On the lattice parameter b, band gap and formation energy of crystals of space group Cmm2 that contain sulfur

The following table gathers calculated lattice parameter b, band gap and formation energy for 10 crystals of space group Cmm2 that contain sulfur. The calculations were performed in VASP at the PBE level.

| crystal | b (Å) | band gap (eV) | formation energy (eV/atom) |
|---|---|---|---|
| ZrHfTi2S8 | 8.5011 | 0.155 | −1.29 |
| TaNbTl6Se4S4 | 11.6108 | 1.938 | −0.64 |
| NbCu3Se2S2 | 8.1093 | 1.459 | −0.58 |
| TaCu3Se2S2 | 8.1278 | 1.704 | −0.58 |
| VCu3Se2S2 | 7.9817 | 0.861 | −0.56 |
| NbCu3Te2S2 | 8.0833 | 0.000 | −0.27 |
| NbAu3Te2S2 | 8.7528 | 0.000 | −0.10 |
| Cu2AuAsSe2S2 | 7.9870 | 0.000 | −0.07 |
| Cu3AsSe2S2 | 7.8218 | 0.000 | −0.01 |
| Zn3Cd3C2S2 | 8.1739 | 0.000 | 0.33 |

The formation energy and the band gap broadly move in opposite directions: where the one is higher, the other is usually smaller. Compare TaCu3Se2S2 with ZrHfTi2S8: the formation energy is higher for TaCu3Se2S2 (−0.58 eV/atom, against −1.29 eV/atom), whereas the band gap is larger (1.704 eV, against 0.155 eV). A steady rise in band gap is seen in the series VCu3Se2S2 0.861 eV, NbCu3Se2S2 1.459 eV, TaCu3Se2S2 1.704 eV, where only one element changes, moving down its group.